**Table of surface energy and work function for films with (110) faces that contain silver**

We calculate the surface energy and work function of 13 films with (110) faces that contain silver. We use PBE and run the calculations in VASP 6.6.1. The table below shows the results.

```
crystal       crystal structure    film  surface energy (J/m²)  work function (eV)
LiMg2Ag(110)            Heusler  11.8 Å                   0.81               3.860
AgIrRu2(110)               Pmmm   6.7 Å                   1.80               4.949
LiCdAg2(110)            Heusler  11.7 Å                   0.65               3.994
Co2CuAg(110)               P4mm   3.8 Å                   1.55               4.674
In2AgSn(110)             P4/mmm   9.4 Å                   0.38               4.059
AgSe(110)           zinc blende  10.5 Å                   0.25               5.823
Zn2CuAg(110)             P4/mmm   6.4 Å                   0.96               4.443
LiAg(110)             CsCl type   9.0 Å                   0.61               3.468
AgPb(110)             CsCl type  10.3 Å                   0.40               4.002
Mg2ZnAg(110)            Heusler   7.0 Å                   0.75               3.952
MgAg2(110)                 C2/m   8.9 Å                   0.84               3.801
Al2AgPd(110)            Heusler  11.1 Å                   0.81               4.555
ScAg(110)             CsCl type   7.3 Å                   1.12               3.514
```

AgSe(110) shows the lowest surface energy, 0.25 J/m². AgIrRu2(110) shows the highest, 1.80 J/m². The surface energy neither rises nor falls in any clear way with the work function here.